The following values of band gap and mean nearest-neighbour distance were obtained from HSE06 calculations in the unnamed plane-wave code for 11 crystals of space group Pa-3.

| crystal | band gap (eV) | mean nearest-neighbour distance (Å) |
|---|---|---|
| CdO2 | 3.1 | 1.744 |
| MoP2 | 0.0 | 2.287 |
| PtSe2 | 0.0 | 2.528 |
| GeN2 | 4.0 | 1.626 |
| MgO2 | 6.6 | 1.667 |
| PtBi2 | 0.0 | 2.782 |
| PtN2 | 2.7 | 1.631 |
| SnO2 | 2.7 | 2.077 |
| SiO2 | 6.6 | 1.810 |
| ZnO2 | 4.5 | 1.670 |
| PdSe2 | 0.0 | 2.443 |

The mean nearest-neighbour distance broadly runs against the band gap: where the band gap is larger, the mean nearest-neighbour distance is mostly smaller. An exception is found in SiO2 and PtN2: although the band gap of SiO2 is larger (6.6 eV against 2.7 eV), its mean nearest-neighbour distance is larger than that of PtN2 (1.810 Å against 1.631 Å). Of all crystals listed, PtBi2 has the largest mean nearest-neighbour distance (2.782 Å), while GeN2 has the smallest (1.626 Å).